# Crystals that contain arsenic: minimum direct gap, formation energy and effective hole mass

The table lists the minimum direct gap, formation energy and effective hole mass of 8 crystals that contain arsenic, calculated with MS0 in VASP 6.6.1.

\begin{tabular}{lrrr}
\hline
crystal & minimum direct gap (eV) & formation energy (eV/atom) & hole mass (mₑ) \\
\hline
TiIrAs (half-Heusler) & 0.790 & -0.93 & 0.375 \\
Sc2AgAsSe2 (I-4m2) & 1.947 & -1.02 & 0.930 \\
Al3AsP2 (Imm2) & 2.142 & -0.75 & 0.380 \\
B3SbAsP (Imm2) & 1.049 & -0.01 & 0.261 \\
In3AsP2 (Imm2) & 0.616 & -0.25 & 0.118 \\
Al3SbAsP (Imm2) & 1.745 & -0.52 & 0.291 \\
Al2AgAsSe2 (I-4m2) & 1.436 & -0.64 & 0.421 \\
Ga3SbAsP (Imm2) & 0.562 & -0.26 & 0.107 \\
\hline
\end{tabular}

Of all entries, the formation energy of B3SbAsP was highest (-0.01 eV/atom), and that of Sc2AgAsSe2 was lowest (-1.02 eV/atom). As a tendency, the formation energy was lower for crystals with a larger effective hole mass. One exception was B3SbAsP: its effective hole mass was larger than that of Ga3SbAsP (0.261 mₑ against 0.107 mₑ), yet its formation energy was higher (-0.01 eV/atom against -0.26 eV/atom). Of the entries, 5 contain phosphorus. Their mean formation energy was -0.36 eV/atom, compared with -0.86 eV/atom for the others.